## Ionisation energy and electron affinity of films that contain tin

For 18 films that contain tin we computed the ionisation energy and electron affinity with PBE in GPAW 26.7.0, and the results are collected in the table.

```
crystal            crystal structure                     film  ionisation energy (eV)  electron affinity (eV)
BaSnF6(11-20)                    R-3                    3.8 Å                    9.02                   3.478
GeSnO4(001)                   P2_1/c                    5.1 Å                    7.37                   6.306
SnS2(001)                      Fd-3m                   10.6 Å                    6.00                   5.097
HfSnS4(110)                   I4_1/a                    6.6 Å                    5.52                   5.412
SiSn3(11-20)                     R3m          4.5 Å, H-capped                    4.99                   3.448
SiGe3Sn2(11-20)                 P3m1          4.2 Å, H-capped                    4.98                   3.346
BaAg2SnS4(001)                  I222                   12.5 Å                    4.97                   4.111
Si2Sn(110)                      Imma          7.7 Å, H-capped                    4.94                   3.421
Ge2SnTe2Se(11-20)               P3m1                    6.3 Å                    4.85                   4.240
Si2Ge3Sn(11-20)                 P3m1          6.2 Å, H-capped                    4.73                   3.420
Ge2Sn(11-20)                   P-3m1          6.4 Å, H-capped                    4.69                   3.771
GeSnSe2(11-20)                   R3m                    6.2 Å                    4.68                   4.092
SnP(11-20)                     P-3m1                    4.2 Å                    4.46                   4.440
SiGe2Sn(100)                    C2/m         13.7 Å, H-capped                    4.33                   4.254
Ge2Sn2C(010)                      Cm                    5.9 Å                    4.33                   3.931
SnPbTe2(010)                    C2/m                   11.5 Å                    4.17                   4.080
Mg4SnPb(110)                       –  10 Å, Sn at the surface                    3.60                   3.564
Mg2Sn(111)                         –  12 Å, Mg at the surface                    3.39                   3.245
```

Among these crystals, Mg2Sn(111) has the smallest electron affinity, 3.245 eV, while GeSnO4(001) has the largest electron affinity, 6.306 eV. Knowing the electron affinity of a crystal in this table tells you little about its ionisation energy.